**Computed data for crystals of space group R3m: density of states near the Fermi level, formation energy, density and mean nearest-neighbour distance**

For 14 crystals of space group R3m, the table gives the density of states near the Fermi level, formation energy, density and mean nearest-neighbour distance as calculated with LDA in VASP 6.6.1.

| crystal | DOS within 0.2 eV of the Fermi level (states/eV per atom) | formation energy (eV/atom) | density (g/cm³) | mean nearest-neighbour distance (Å) |
|---|---|---|---|---|
| B4Sb2AsN | 0.100 | 0.4916 | 5.644 | 1.9401 |
| GaB3As4 | 0.077 | 0.0544 | 5.438 | 2.0945 |
| HfVCN | 0.429 | −1.2544 | 10.602 | 2.1219 |
| GeSn5C4 | 0.348 | 0.7921 | 6.743 | 2.2271 |
| TaWSiC | 0.711 | −0.1769 | 12.739 | 2.2554 |
| Ga5CdP4 | 0.253 | −0.2226 | 4.678 | 2.3473 |
| Fe4CoNiPd2 | 1.102 | 0.1563 | 9.717 | 2.3748 |
| Ge9Pb | 0.088 | 0.0918 | 5.988 | 2.4618 |
| Co3Pd3Sn2 | 1.062 | −0.1074 | 10.880 | 2.5029 |
| SiGeSn2 | 0.181 | 0.1687 | 5.173 | 2.5589 |
| Hg2AsBr | 0.150 | −0.1822 | 7.694 | 2.6164 |
| InAuSb2 | 0.600 | 0.0930 | 7.541 | 2.6764 |
| GeSn9 | 0.082 | 0.0201 | 5.794 | 2.7473 |
| GePb9 | 0.260 | 0.3064 | 8.477 | 2.8810 |

Crystals with a higher density of states near the Fermi level tend to have a higher density. One exception is Ga5CdP4, whose density of states near the Fermi level (0.253 states/eV per atom) is higher than that of Ge9Pb (0.088 states/eV per atom) while its density (4.678 g/cm³) is lower than that of Ge9Pb (5.988 g/cm³). For the 3 crystals that contain carbon, the mean density is 10.028 g/cm³, compared with 7.002 g/cm³ for the rest.